Longitudinal speed of sound, elastic constant C13, transverse speed of sound and shear modulus across a set of crystals that contain lithium

In SevenNet, with SevenNet-l3i5, the longitudinal speed of sound, elastic constant C13, transverse speed of sound and shear modulus were calculated for 13 crystals that contain lithium, and the table reports the results.

\begin{tabular}{lrrrr}
\hline
crystal & longitudinal speed of sound (km/s) & C13 (GPa) & transverse speed of sound (km/s) & shear modulus (GPa) \\
\hline
Li2NbVO6 (P4/m) & 8.139 & 62 & 4.71 & 85.9 \\
LiLaTi2O6 (P4/mmm) & 7.781 & 125 & 4.14 & 81.2 \\
Li2NbSbO6 (P4/m) & 7.473 & 47 & 4.40 & 89.8 \\
Li2NbBiO6 (P4/m) & 6.066 & 37 & 3.41 & 62.9 \\
Li2TaNbO6 (R3) & 5.606 & 68 & 3.08 & 54.8 \\
Li2NbAsO6 (R3) & 5.402 & 21 & 2.81 & 33.7 \\
Sr2Li2SeSF2 (P4mm) & 4.909 & 35 & 2.76 & 28.6 \\
LiHf2BiO6 (R3) & 4.543 & 61 & 2.50 & 52.3 \\
LiTa2AuO6 (R3) & 4.533 & 86 & 2.39 & 52.4 \\
LiPd (WC type) & 4.119 & 38 & 2.01 & 26.6 \\
LiIn3P2Te2 (P-4m2) & 3.486 & 20 & 1.99 & 18.2 \\
Li3Ag (P6\_3/mmc) & 3.431 & 16 & 1.64 & 8.4 \\
NaLiSe2 (P6\_3/mmc) & 2.857 & 10 & 1.14 & 4.4 \\
\hline
\end{tabular}

- Crystals with a higher shear modulus mostly have a higher elastic constant C13 as well.
- With a shear modulus of 89.8 GPa, Li2NbSbO6 exceeds LiTa2AuO6 (52.4 GPa) in this respect, yet the elastic constant C13 of Li2NbSbO6, 47 GPa, is lower than that of LiTa2AuO6, 86 GPa.
- The elastic constant C13 ranges from 10 GPa for NaLiSe2 to 125 GPa for LiLaTi2O6.
- Averaged over the 8 crystals that contain oxygen, the elastic constant C13 comes to 63 GPa. For the others the mean is 24 GPa.